The table below gives the defect formation energy and maximum shift of a host atom of 15 point defects in crystals that contain indium. I calculated all values with PBEsol in VASP 6.6.1.

| crystal | crystal structure | defect | defect formation energy (eV) | max. shift of a host atom (Å) |
|---|---|---|---|---|
| InAlN2 | P3m1 | In-on-Al antisite, cell of 36 atoms | 2.543 | 0.217 |
| GaIn3As2P2 | Pm | As vacancy (next to 1 Ga and 3 In), cell of 31 atoms | 1.792 | 0.741 |
| AlInAsP | Pmm2 | P-on-As antisite, cell of 32 atoms | -0.157 | 0.069 |
| In2BiSb | R3m | Sb-on-Bi antisite, +0.8% biaxial strain in the (0001) plane, cell of 28 atoms | -0.248 | 0.062 |
| GaInCu2O4 | P-3m1 | Ga vacancy, cell of 31 atoms | 6.469 | 0.230 |
| ScInSi2O7 | C2 | O vacancy (site 1 of 4), cell of 32 atoms | 5.765 | 0.626 |
| YIn2N3 | P-3m1 | Y vacancy, cell of 23 atoms | 8.391 | 0.137 |
| Al4GaInP6 | C222 | P vacancy (next to 4 Al), cell of 23 atoms | 3.996 | 0.400 |
| In2AsP | P-4m2 | As-on-In antisite, cell of 32 atoms | 1.717 | 0.058 |
| AlIn2N3 | P3m1 | In vacancy (site 1 of 2), cell of 23 atoms | 6.533 | 0.212 |
| InAlSb2 | P3m1 | Al-on-In antisite, cell of 36 atoms | -0.133 | 0.122 |
| AlGa2InP4 | I-42m | Al-on-Ga antisite, cell of 32 atoms | -0.372 | 0.005 |
| Mg5In | P-62m | In-on-Mg antisite (next to 2 In and 10 Mg), cell of 36 atoms | 0.202 | 0.066 |
| AlIn5N6 | P3m1 | In vacancy (site 4 of 5), cell of 35 atoms | 6.495 | 0.255 |
| InP | zinc blende | In interstitial, cell of 33 atoms | 3.948 | 0.133 |

A larger maximum shift of a host atom usually goes together with a higher defect formation energy in this table. The As vacancy in GaIn3As2P2 does not fit this tendency: its maximum shift of a host atom is larger than that of the Y vacancy in YIn2N3 (0.741 Å against 0.137 Å), yet its defect formation energy is lower (1.792 eV against 8.391 eV). The maximum shift of a host atom is largest for the As vacancy in GaIn3As2P2 and smallest for the Al-on-Ga antisite in AlGa2InP4, with values of 0.741 Å and 0.005 Å.

I treat the defects as neutral and give their energies for exchange of atoms with the pure elements.